This table gives calculated formation energy and effective electron mass for 16 crystals that contain arsenic. The method is r2SCAN, and the calculations were done in VASP 6.6.1.

| crystal | structure | formation energy (eV/atom) | electron mass (mₑ) |
|---|---|---|---|
| Al2SbAs | R3m | -0.40 | 0.13 |
| AgHgAsO3 | Cc | -0.71 | 2.48 |
| In3As2P | C222 | -0.38 | 0.03 |
| Al2In4Sb3As3 | C2 | -0.34 | 0.05 |
| In5As2P3 | R3m | -0.37 | 0.04 |
| Al3Ga2As5 | R3m | -0.56 | 0.10 |
| GaAlAs2 | P-4m2 | -0.54 | 0.16 |
| Al4Ga2As3P2N | Cm | -0.56 | 0.15 |
| Al3Ga2InAs5P | Cm | -0.53 | 0.11 |
| Sc3AlGa4As8 | Pm | -0.65 | 0.10 |
| Al4GaAsP4 | R3m | -0.67 | 0.33 |
| RbAsF6 | R-3 | -2.65 | 0.90 |
| Sr3As2 | Immm | -1.25 | 0.19 |
| Ca8BiAs3O2 | Amm2 | -1.89 | 0.28 |
| Be2SiSnSb2As2 | P1 | -0.10 | 0.28 |
| SiSbAsO7 | P6_3 | -1.69 | 0.50 |

As a rule here, the formation energy is lower in crystals whose effective electron mass is larger. Not every crystal fits. Be2SiSnSb2As2 has the larger effective electron mass (0.28 mₑ, against 0.10 mₑ for Al3Ga2As5) but the higher formation energy (-0.10 eV/atom, against -0.56 eV/atom). Among these crystals, Be2SiSnSb2As2 has the highest formation energy (-0.10 eV/atom) and RbAsF6 the lowest formation energy (-2.65 eV/atom). The mean formation energy is -1.43 eV/atom for the 3 crystals that contain oxygen and -0.69 eV/atom for all others.